# Degree of spin polarisation near the Fermi level, net spin moment per atom and density of states near the Fermi level for crystals that contain boron

Calculations with PBE in CP2K gave the degree of spin polarisation near the Fermi level, net spin moment per atom and density of states near the Fermi level shown here. The table contains 8 crystals that contain boron. These calculations start from structures relaxed with PBEsol. The column with the mean atomic mass comes from the formula alone.

```
crystal,structure,degree of spin polarisation (%),mean atomic mass (u),net moment per atom (μB),DOS within 0.2 eV of the Fermi level (states/eV per atom)
FeMo2B2,P4/mbm,23.0,53.87,0.382,0.500
Nb2MnB2,P4/mbm,35.3,52.47,0.096,0.502
Fe2WB4,Immm,56.2,48.40,0.201,0.463
FeNi3B4,Pm,12.0,34.40,0.122,0.396
MnCoB2,Pmn2_1,48.9,33.87,0.496,0.462
Fe3NiB4,Imm2,56.2,33.68,0.451,0.471
MnFeB2,Pmc2_1,57.0,33.10,0.815,0.470
FeBO3,R-3c,8.1,22.93,0.992,0.217
```

FeBO3 has the largest net spin moment per atom, with 0.992 μB. Nb2MnB2 has the smallest, with 0.096 μB. In most cases, the crystal with the larger net spin moment per atom has the lower mean atomic mass. Some pairs break this pattern. FeMo2B2 and FeNi3B4 form an exception. The net spin moment per atom of FeMo2B2 is 0.382 μB, against 0.122 μB for FeNi3B4. The mean atomic mass of FeMo2B2 is 53.87 u, which is higher than the 34.40 u of FeNi3B4.